**A comparison of crystals of space group P4mm by Fermi velocity and density of states near the Fermi level**

For this report I calculated the Fermi velocity and density of states near the Fermi level of 16 crystals of space group P4mm with r2SCAN, using VASP, and the results are collected in the table. For the geometry of each crystal I used structures relaxed earlier with PBEsol. I added the mean atomic mass for comparison. It is taken from the formula and is not an output of the calculations.

```
crystal   mean Fermi velocity (×10⁵ m/s)  DOS within 0.2 eV of the Fermi level (states/eV per atom)  mean atomic mass (u)
ZnAlGa                              12.8                                                       0.32                 54.03
AlGaAu                               9.7                                                       0.26                 97.89
TaIrRuGe                             6.1                                                       0.47                136.72
Al2CoAg                              5.3                                                       0.34                 55.19
CuBiO2                               5.3                                                       0.18                 76.13
Al2CoCu                              4.8                                                       0.39                 44.11
CoCu2Sn                              4.4                                                       0.52                 76.18
Ti2CuAu                              4.1                                                       0.51                 89.06
Ti2CuAg                              3.8                                                       0.55                 66.79
MnCoPdPt                             3.8                                                       0.65                103.84
TiAlNiIr                             3.7                                                       0.69                 81.44
CdFeNiPb                             3.4                                                       0.67                108.54
MnCoNiPd                             3.1                                                       0.73                 69.75
CrFeNiCu                             2.7                                                       0.81                 57.52
TiAlCoRh                             2.7                                                       0.59                 59.17
TiCu2Mo                              2.3                                                       0.98                 67.73
```

I found the highest Fermi velocity for ZnAlGa, at 12.8 ×10⁵ m/s, while the lowest belongs to TiCu2Mo, at 2.3 ×10⁵ m/s. The Fermi velocity and the density of states near the Fermi level mostly move in opposite directions: when the Fermi velocity is higher, the density of states near the Fermi level is usually lower. For TiAlNiIr and TiAlCoRh, the relation is reversed. The Fermi velocity of TiAlNiIr is higher (3.7 ×10⁵ m/s against 2.7 ×10⁵ m/s), but its density of states near the Fermi level is higher (0.69 states/eV per atom against 0.59 states/eV per atom). If I only take the 6 crystals that contain aluminium, the mean Fermi velocity is 6.5 ×10⁵ m/s. The other crystals give a mean of 3.9 ×10⁵ m/s.